Computed effective electron mass, lattice parameter a and minimum direct gap across crystals with the cubic perovskite structure

The table lists effective electron mass, lattice parameter a and minimum direct gap for 15 crystals with the cubic perovskite structure. All values were obtained from LAK calculations in VASP.

```
crystal,electron mass (mₑ),a (Å),minimum direct gap (eV)
KCaCl3,0.465,5.348,5.7
CsCaBr3,0.349,5.701,5.5
SrHfO3,0.502,4.128,4.9
SrZrO3,0.532,4.175,4.4
LaAlO3,0.554,3.812,4.3
BaZrO3,0.540,4.240,4.1
KCdCl3,0.292,5.230,3.6
KTaO3,0.443,4.013,3.5
CsCdCl3,0.289,5.298,3.3
SrSnO3,0.238,4.080,3.3
KPbCl3,0.313,5.695,2.9
TiGeO3,0.310,3.901,2.6
SrHfS3,0.287,4.984,1.9
SrHfSe3,0.246,5.234,1.4
CsGeBr3,0.154,5.599,1.0
```

The largest effective electron mass in the table belongs to LaAlO3 (0.554 mₑ), the smallest to CsGeBr3 (0.154 mₑ). Where the effective electron mass is larger, the minimum direct gap is usually larger too. An exception is LaAlO3, whose effective electron mass of 0.554 mₑ exceeds that of KCaCl3 (0.465 mₑ), yet whose minimum direct gap (4.3 eV) is smaller than that of KCaCl3 (5.7 eV).